### A survey of work function, mean nearest-neighbour distance and surface energy in films with (11-20) faces

The following table gathers calculated values of the work function, mean nearest-neighbour distance and surface energy for 10 films with (11-20) faces. All of them come from PBEsol calculations carried out in GPAW.

```
crystal            crystal structure   film  work function (eV)  mean nearest-neighbour distance (Å)  surface energy (J/m²)
SrGe2(11-20)               CdI2 type  6.2 Å               3.662                               2.8055                   0.71
BaSi2(11-20)                   P-3m1  4.0 Å               3.349                               2.6931                   0.71
BaAu2(11-20)                  P6/mmm  4.8 Å               3.958                               2.9566                   0.77
Ba2AuPtAs2(11-20)              P-6m2  6.6 Å               3.431                               2.7310                   0.82
Al4CuRu(11-20)                  R-3m  4.1 Å               4.402                               2.4404                   1.53
AlNi(11-20)                     R-3m  5.4 Å               4.353                               2.4077                   1.89
TiS(11-20)                   WC type  8.1 Å               3.678                               2.4065                   1.97
MoN(11-20)                   WC type  7.1 Å               4.389                               2.1021                   2.31
MoB2(11-20)                   P6/mmm  7.6 Å               5.332                               1.9356                   2.61
ZrTaC2(11-20)                   R-3m  6.4 Å               3.749                               2.1176                   3.58
```

The surface energy and the mean nearest-neighbour distance broadly run against each other: where the surface energy is higher, the mean nearest-neighbour distance is usually smaller. One exception is BaAu2(11-20): its surface energy of 0.77 J/m² is higher than that of BaSi2(11-20) (0.71 J/m²), but its mean nearest-neighbour distance, 2.9566 Å, is larger than the 2.6931 Å of BaSi2(11-20).